This table gives calculated values of the bulk modulus and mean nearest-neighbour distance for 12 crystals of four elements, with every calculation done in UPET 0.3.1 at the PET-MAD-S 1.6 level.

| crystal | structure | bulk modulus (GPa) | mean nearest-neighbour distance (Å) |
|---|---|---|---|
| In2CuSbS2 | I-4m2 | 57 | 2.4893 |
| Ta2NbWSe8 | P2/m | 54 | 2.5497 |
| GaPb2SbO6 | P4/mmm | 167 | 2.1084 |
| Ca3Ag3AsP2 | P-6 | 67 | 2.7789 |
| Ca3Ag3As2P | P-62m | 64 | 2.8104 |
| CsKTeCl6 | F-43m | 13 | 2.8016 |
| HfNbCN | P-6m2 | 190 | 2.1518 |
| HfTaW2N4 | Cm | 293 | 2.1824 |
| YSc6InN8 | C2/m | 182 | 2.2379 |
| CaZnSnSe4 | Aem2 | 28 | 2.5462 |
| MgScS2I | I-4m2 | 52 | 2.5653 |
| Sr2MgWO6 | Fm-3m | 139 | 2.1028 |

At 293 GPa, the bulk modulus of HfTaW2N4 is the highest in the table, whereas CsKTeCl6 has the lowest bulk modulus, with 13 GPa. Crystals with a larger mean nearest-neighbour distance tend to have a lower bulk modulus, although this is a general tendency and not a strict rule. One exception can be seen when comparing Ca3Ag3As2P with CaZnSnSe4. Although Ca3Ag3As2P has the larger mean nearest-neighbour distance (2.8104 Å against 2.5462 Å), its bulk modulus of 64 GPa is higher than that of CaZnSnSe4, which is 28 GPa.